# Sheets that contain zinc: mean nearest-neighbour distance and band gap

For this report, 12 sheets that contain zinc were studied. Their mean nearest-neighbour distance and band gap, as calculated with PBEsol in the unnamed code, are shown in the table.

| crystal | mean nearest-neighbour distance (Å) | band gap (eV) |
|---|---|---|
| ZnPd5Br2 | 2.63 | 0.000 |
| ZnFePBr | 2.37 | 0.000 |
| MgZnBrCl3 | 2.49 | 4.090 |
| ZnGeSe3 | 2.51 | 0.000 |
| ZnCuAsBr | 2.40 | 0.000 |
| Mg2Zn2Br7Cl | 2.57 | 3.662 |
| MgZnCl4 | 2.46 | 4.609 |
| MgZnBr4 | 2.62 | 3.552 |
| ZnGeSn2O4 | 2.01 | 2.558 |
| ZnGa2O4 | 1.86 | 0.603 |
| ZnGa2Se4 | 2.41 | 0.456 |
| ZnCl2 | 2.45 | 4.631 |

For the crystals that contain chlorine, 4 in total, the mean band gap is 4.248 eV. For the rest it is 0.896 eV. In this table, there is no clear relation between the band gap and the mean nearest-neighbour distance.